The following maximum atomic spin moment and gap between filled and empty levels values were obtained from SIESTA calculations with LDA. The set comprised 7 point defects in crystals that contain iodine. The structures were not relaxed in these runs. They had been relaxed earlier with PBEsol.

| crystal | crystal structure | defect | max. spin moment of an atom (μB) | gap between filled and empty levels (eV) |
|---|---|---|---|---|
| KI | rock salt | I interstitial, cell of 33 atoms | 0.4 | 0.0 |
| NaI | rock salt | H interstitial, cell of 33 atoms | 0.5 | 1.2 |
| Cs2Mg2I3Br3 | P-6m2 | Cu-doped, cell of 30 atoms | 0.3 | 0.2 |
| Rb2ICl | P4/mmm | Te-doped, cell of 32 atoms | 0.7 | 0.4 |
| Rb2IBrO6 | R3m | 4.17% N | 0.8 | 0.1 |
| K2PtI6 | P4/mnc | Se-doped, cell of 36 atoms | 0.6 | 0.0 |
| Ag5IO6 | R-3c | O interstitial, cell of 25 atoms | 0.6 | 0.0 |

The gap between filled and empty levels did not follow the maximum atomic spin moment in any evident way.